**Maximum instantaneous d-shell moment and Sommerfeld coefficient for a set of crystals with the cubic perovskite structure**

We calculated the maximum instantaneous d-shell moment and Sommerfeld coefficient for 12 crystals with the cubic perovskite structure using PBEsol+DMFT in w2dynamics, and the results are gathered in the table. The crystal structures were relaxed beforehand with r2SCAN, a different method from the one used for the values here. DMFT describes the paramagnet at 600 K.

```
crystal  max. instantaneous moment of a d shell (μB)  Sommerfeld coefficient γ (mJ/(K²·mol of atoms))
TiPbS3                                         1.463                                              0.4
SrRuO3                                         1.785                                              7.7
BaRuO3                                         1.795                                              7.5
BaTiSe3                                        1.486                                              0.7
NbPbO3                                         1.490                                              1.2
BaMoO3                                         1.809                                              1.7
LaCuO3                                         0.939                                              0.7
LuCuO3                                         0.953                                              0.6
SrVO3                                          1.578                                              1.6
YCuO3                                          0.951                                              0.6
NiBiO3                                         1.318                                              1.5
BaVO3                                          1.597                                              1.8
```

The largest maximum instantaneous d-shell moment in the table belongs to BaMoO3, at 1.809 μB. At the other end, LaCuO3 has the smallest maximum instantaneous d-shell moment, at 0.939 μB. There is a general tendency for a larger maximum instantaneous d-shell moment to go with a larger Sommerfeld coefficient. Do not expect it to hold for every pair. A case that breaks the pattern is TiPbS3. Its maximum instantaneous d-shell moment of 1.463 μB is larger than the 0.939 μB of LaCuO3, and yet its Sommerfeld coefficient, at 0.4 mJ/(K²·mol of atoms), is smaller than the 0.7 mJ/(K²·mol of atoms) of LaCuO3. The same kind of exception appears for BaTiSe3 and NiBiO3. The maximum instantaneous d-shell moment of BaTiSe3 is larger (1.486 μB against 1.318 μB for NiBiO3), and still its Sommerfeld coefficient is smaller, with 0.7 mJ/(K²·mol of atoms) compared with 1.5 mJ/(K²·mol of atoms).